**Summary of formation energy, lattice parameter a and net spin moment per atom in crystals of space group P31m that contain oxygen**

Using VASP with PBE+U, we computed the formation energy, lattice parameter a and net spin moment per atom of 12 crystals of space group P31m that contain oxygen. The table summarizes the results.

\begin{tabular}{lrrr}
\hline
crystal & formation energy (eV/atom) & a (Å) & net moment per atom (μB) \\
\hline
V3Mn2Tl3O14 & -1.78 & 8.71 & 0.182 \\
K3Nb3Ni2O12 & -2.21 & 9.62 & 0.300 \\
Mn5In3O14 & -1.47 & 9.39 & 0.727 \\
Sr5MgV3O12 & -2.87 & 9.89 & 0.143 \\
V5In3O14 & -2.08 & 8.84 & 0.000 \\
Mn5Sb3O14 & -1.59 & 8.87 & 0.727 \\
V5Tl3O14 & -2.13 & 8.82 & 0.000 \\
V2Mn3In3O14 & -1.82 & 9.52 & 0.545 \\
Na3V5O14 & -2.33 & 8.77 & 0.000 \\
Cr5Fe3O14 & -1.56 & 8.57 & 0.909 \\
Rb3Cr5O9 & -1.72 & 9.03 & 0.882 \\
Mn5Tl3O14 & -1.29 & 8.65 & 0.455 \\
\hline
\end{tabular}

Broadly, a higher formation energy goes with a larger net spin moment per atom in this set. Compare Mn5Tl3O14 and Rb3Cr5O9: Mn5Tl3O14 has the higher formation energy, −1.29 eV/atom against −1.72 eV/atom, yet its net spin moment per atom of 0.455 μB is smaller than the 0.882 μB found for Rb3Cr5O9. Taken as a group, the 6 crystals that contain vanadium have a mean net spin moment per atom of 0.145 μB, while the others have one of 0.667 μB.